**Band gap and effective hole mass of crystals of space group R-3m**

For 15 crystals of space group R-3m, band gap and effective hole mass were calculated with optB88-vdW, using CP2K. The table gives the results.

| crystal | band gap (eV) | hole mass (mₑ) |
|---|---|---|
| PbBi2Te4 | 0.54 | 0.157 |
| LaTlTe2 | 0.94 | 0.256 |
| HfGeN2 | 0.55 | 0.274 |
| LaTlSe2 | 1.51 | 0.318 |
| ScInN2 | 1.04 | 0.427 |
| CsLaTe2 | 1.52 | 0.436 |
| NaInSe2 | 0.86 | 0.645 |
| LiAlS2 | 2.57 | 0.696 |
| ZrIN | 0.72 | 0.706 |
| Sr2PCl | 1.47 | 0.713 |
| Ca2PCl | 1.73 | 0.730 |
| CaCN2 | 3.52 | 0.835 |
| SrCN2 | 3.05 | 0.867 |
| ZrNCl | 1.72 | 0.918 |
| MgCN2 | 3.74 | 1.286 |

Of all entries, MgCN2 shows the largest band gap (3.74 eV) and PbBi2Te4 the smallest (0.54 eV). The table shows a tendency: a larger effective hole mass goes mostly with a larger band gap. The tendency does not always hold. For ZrIN, the effective hole mass is larger than for LaTlSe2 (0.706 mₑ against 0.318 mₑ), and still its band gap is smaller (0.72 eV against 1.51 eV). Split the table into the 3 crystals that contain carbon and the rest. The mean band gap is 3.44 eV in the first group and 1.26 eV in the second. Only one element changes in the series MgCN2 3.74 eV, CaCN2 3.52 eV, SrCN2 3.05 eV. The band gap falls at every step down the group. LiAlS2 and ZrIN have nearly the same effective hole mass, 0.696 mₑ and 0.706 mₑ. Their band gap differs clearly: 2.57 eV against 0.72 eV.